## Values of minimum direct gap, formation energy, density and volume per atom in crystals of space group R-3m

This entry gives the calculated minimum direct gap, formation energy, density and volume per atom for 14 crystals of space group R-3m, obtained with r2SCAN in VASP.

| crystal | minimum direct gap (eV) | formation energy (eV/atom) | density (g/cm³) | volume per atom (Å³) |
|---|---|---|---|---|
| YOF | 5.50 | -4.26 | 5.23 | 13.113 |
| Mg2Sc3AlO8 | 4.78 | -3.49 | 3.53 | 11.361 |
| BaMgC2O6 | 4.81 | -2.36 | 3.87 | 12.089 |
| Mg3Cd2O5 | 2.38 | -2.27 | 5.80 | 10.811 |
| AlAuO2 | 2.28 | -2.13 | 9.55 | 11.125 |
| NaPF4 | 3.41 | -2.11 | 3.04 | 11.816 |
| ZrHfS4 | 0.32 | -1.49 | 5.69 | 19.357 |
| KInS2 | 2.68 | -1.13 | 3.77 | 24.000 |
| NaInSe2 | 1.74 | -1.01 | 5.11 | 24.022 |
| MgZnSe2 | 1.18 | -0.97 | 5.24 | 19.630 |
| Sc2GaIn2N5 | 2.18 | -0.87 | 6.61 | 11.533 |
| CsPt2Se3 | 1.24 | -0.79 | 7.27 | 28.921 |
| Ga4I7 | 1.10 | -0.55 | 4.33 | 40.737 |
| AgBiSe2 | 1.18 | -0.32 | 7.94 | 24.837 |

In most pairs of crystals, the one with the higher formation energy has the smaller minimum direct gap. Compared with ZrHfS4, Sc2GaIn2N5 has a higher formation energy (-0.87 eV/atom against -1.49 eV/atom) and still a minimum direct gap that is larger (2.18 eV against 0.32 eV). The table places YOF at the top in minimum direct gap with 5.50 eV and ZrHfS4 at the bottom with 0.32 eV. Among the crystals that contain oxygen, 5 in number, the minimum direct gap averages 3.95 eV. Among the rest it averages 1.67 eV.